# Minimum direct gap, electron affinity and mean nearest-neighbour distance in films that contain tellurium, calculated values

Below are 11 films that contain tellurium. The columns give their minimum direct gap, electron affinity and mean nearest-neighbour distance. These values come from LDA calculations in VASP 6.6.1.

| crystal | crystal structure | film | minimum direct gap (eV) | electron affinity (eV) | mean nearest-neighbour distance (Å) |
|---|---|---|---|---|---|
| MgTe(10-10) | wurtzite | 11.9 Å | 2.430 | 3.58 | 2.7158 |
| Sb4Te3Se3(010) | Cm | 6.2 Å | 0.293 | 4.50 | 2.6883 |
| CdHgTeS(11-20) | P3m1 | 8.7 Å | 1.022 | 4.61 | 2.5372 |
| CsSc3Au2Te6(110) | C2/m | 8.0 Å | 0.782 | 4.37 | 2.7814 |
| Na2Te(111) | antifluorite | 4.1 Å | 2.218 | 2.14 | 3.0480 |
| Zn5TeSe4(11-20) | R3m | 6.0 Å | 1.828 | 4.01 | 2.3921 |
| CdPbTeSe(11-20) | R3m | 6.4 Å | 1.758 | 3.61 | 2.7195 |
| CdTe(10-10) | wurtzite | 7.9 Å | 1.335 | 4.08 | 2.7218 |
| Zn2CdTe3(11-20) | P3m1 | 8.7 Å | 1.643 | 3.73 | 2.5976 |
| HgCdTe2(11-20) | P3m1 | 6.8 Å | 1.396 | 4.06 | 2.7407 |
| Ag2HgSiTe4(100) | I-42m | 15.5 Å | 0.725 | 4.88 | 2.5898 |

Crystals with a larger electron affinity mostly have a smaller minimum direct gap. This is a tendency, not a strict rule. An exception: MgTe(10-10) has an electron affinity of 3.58 eV, above the 2.14 eV of Na2Te(111). Its minimum direct gap, 2.430 eV, is larger than the 2.218 eV of Na2Te(111). Among the crystals here, 3 contain mercury. For these, the electron affinity averages 4.52 eV. For all others it averages 3.75 eV.